Below are the effective electron mass, density, effective hole mass and minimum direct gap of 7 crystals of space group P3m1. They were calculated, not measured. The method was PBE, and the program was GPAW.

| crystal | electron mass (mₑ) | density (g/cm³) | hole mass (mₑ) | minimum direct gap (eV) |
|---|---|---|---|---|
| HfSi2GeO8 | 0.64 | 2.8 | 1.783 | 3.716 |
| ScAl2N3 | 1.07 | 3.3 | 1.880 | 3.052 |
| Zn6SeS5 | 0.16 | 4.2 | 0.419 | 1.482 |
| Pb4Te3Se | 0.29 | 6.4 | 0.368 | 1.005 |
| YGaP2 | 0.10 | 3.5 | 1.685 | 0.980 |
| Zn6Hg2SeS7 | 0.11 | 5.1 | 0.490 | 0.787 |
| Cd6SeS5 | 0.10 | 4.8 | 0.356 | 0.695 |

Sorted by density, the table starts with HfSi2GeO8 at 2.8 g/cm³. It ends with Pb4Te3Se at 6.4 g/cm³. In most pairs of crystals, the one with the larger effective hole mass has the lower density. ScAl2N3 and HfSi2GeO8 go against this tendency. ScAl2N3 has the larger effective hole mass, 1.880 mₑ against 1.783 mₑ. Yet its density is higher, 3.3 g/cm³ against 2.8 g/cm³.